The table lists the minimum optical phonon frequency and Poisson's ratio of 13 crystals that contain oxygen, calculated with MACE-MPA-0 in MACE.

| crystal | structure | min. optical phonon at Γ (cm⁻¹) | Poisson's ratio |
|---|---|---|---|
| SrMgTi2O6 | Fm-3m | -255.74 | 0.27 |
| CsSe2O6 | Fd-3m | -216.52 | 0.23 |
| SrCaSn2O6 | Fm-3m | -215.03 | 0.26 |
| TiSnO3 | cubic perovskite | -195.96 | 0.32 |
| Ba2LuTaO6 | P4/mmm | -188.52 | 0.25 |
| La2TiSnO6 | R-3 | -116.27 | 0.39 |
| Ca2Cr2O5 | P4/mmm | -98.03 | 0.33 |
| CsBiO2 | R-3m | -95.61 | 0.28 |
| Lu2ScAlO6 | P-6m2 | 71.26 | 0.30 |
| HfGa4O8 | C2/m | 93.47 | 0.31 |
| Y4PClO4 | P2/m | 98.46 | 0.27 |
| AlInO3 | R32 | 148.29 | 0.30 |
| LuMgNO | P4/mmm | 168.14 | 0.19 |

Of the crystals listed, La2TiSnO6 has the highest Poisson's ratio (0.39) and LuMgNO the lowest (0.19). No clear relation between Poisson's ratio and minimum optical phonon frequency appears in this table. Averaged over the 3 crystals that contain titanium, the Poisson's ratio is 0.33. The average over the others is 0.27.

Phonon frequencies below zero in the table represent imaginary modes. Any such mode shows that the structure in this form is not stable.